The table lists the density of states near the Fermi level and Fermi velocity of 14 crystals of two elements, calculated with PBEsol in GPAW 26.7.0. All structures had been relaxed with LDA prior to the calculations. Mean atomic mass is taken from the formula, not from the calculations.

```json
[
  {"crystal": "FeO", "structure": "rock salt", "DOS within 0.2 eV of the Fermi level (states/eV per atom)": 0.7, "mean atomic mass (u)": 35.9, "mean Fermi velocity (×10⁵ m/s)": 3.3},
  {"crystal": "TiSi", "structure": "Cmmm", "DOS within 0.2 eV of the Fermi level (states/eV per atom)": 0.5, "mean atomic mass (u)": 38.0, "mean Fermi velocity (×10⁵ m/s)": 4.7},
  {"crystal": "NiSi", "structure": "P4/mmm", "DOS within 0.2 eV of the Fermi level (states/eV per atom)": 0.4, "mean atomic mass (u)": 43.4, "mean Fermi velocity (×10⁵ m/s)": 4.8},
  {"crystal": "MnFe3", "structure": "C2/m", "DOS within 0.2 eV of the Fermi level (states/eV per atom)": 1.6, "mean atomic mass (u)": 55.6, "mean Fermi velocity (×10⁵ m/s)": 2.9},
  {"crystal": "MnNi", "structure": "R-3m", "DOS within 0.2 eV of the Fermi level (states/eV per atom)": 1.6, "mean atomic mass (u)": 56.8, "mean Fermi velocity (×10⁵ m/s)": 2.9},
  {"crystal": "ZrS", "structure": "P4/nmm", "DOS within 0.2 eV of the Fermi level (states/eV per atom)": 0.6, "mean atomic mass (u)": 61.6, "mean Fermi velocity (×10⁵ m/s)": 5.3},
  {"crystal": "MoP", "structure": "WC type", "DOS within 0.2 eV of the Fermi level (states/eV per atom)": 0.4, "mean atomic mass (u)": 63.5, "mean Fermi velocity (×10⁵ m/s)": 6.3},
  {"crystal": "Mo2N", "structure": "R-3m", "DOS within 0.2 eV of the Fermi level (states/eV per atom)": 0.6, "mean atomic mass (u)": 68.6, "mean Fermi velocity (×10⁵ m/s)": 4.2},
  {"crystal": "TiMo", "structure": "Cmme", "DOS within 0.2 eV of the Fermi level (states/eV per atom)": 1.4, "mean atomic mass (u)": 71.9, "mean Fermi velocity (×10⁵ m/s)": 3.0},
  {"crystal": "TiMo", "structure": "Cmmm", "DOS within 0.2 eV of the Fermi level (states/eV per atom)": 1.1, "mean atomic mass (u)": 71.9, "mean Fermi velocity (×10⁵ m/s)": 4.9},
  {"crystal": "NbGe2", "structure": "I4/mmm", "DOS within 0.2 eV of the Fermi level (states/eV per atom)": 0.3, "mean atomic mass (u)": 79.4, "mean Fermi velocity (×10⁵ m/s)": 7.0},
  {"crystal": "ScSb", "structure": "rock salt", "DOS within 0.2 eV of the Fermi level (states/eV per atom)": 0.2, "mean atomic mass (u)": 83.4, "mean Fermi velocity (×10⁵ m/s)": 7.1},
  {"crystal": "HfSi", "structure": "Cmmm", "DOS within 0.2 eV of the Fermi level (states/eV per atom)": 0.4, "mean atomic mass (u)": 103.3, "mean Fermi velocity (×10⁵ m/s)": 5.4},
  {"crystal": "CeTe", "structure": "CsCl type", "DOS within 0.2 eV of the Fermi level (states/eV per atom)": 3.8, "mean atomic mass (u)": 133.9, "mean Fermi velocity (×10⁵ m/s)": 1.0}
]
```

In most cases, the Fermi velocity is lower where the density of states near the Fermi level is higher. Compare TiMo (Cmmm) and Mo2N: density of states near the Fermi level 1.1 states/eV per atom against 0.6 states/eV per atom, Fermi velocity 4.9 ×10⁵ m/s against 4.2 ×10⁵ m/s. Despite the higher density of states near the Fermi level, TiMo (Cmmm) has the higher Fermi velocity. CeTe has the highest density of states near the Fermi level in the table (3.8 states/eV per atom), and ScSb has the lowest density of states near the Fermi level (0.2 states/eV per atom).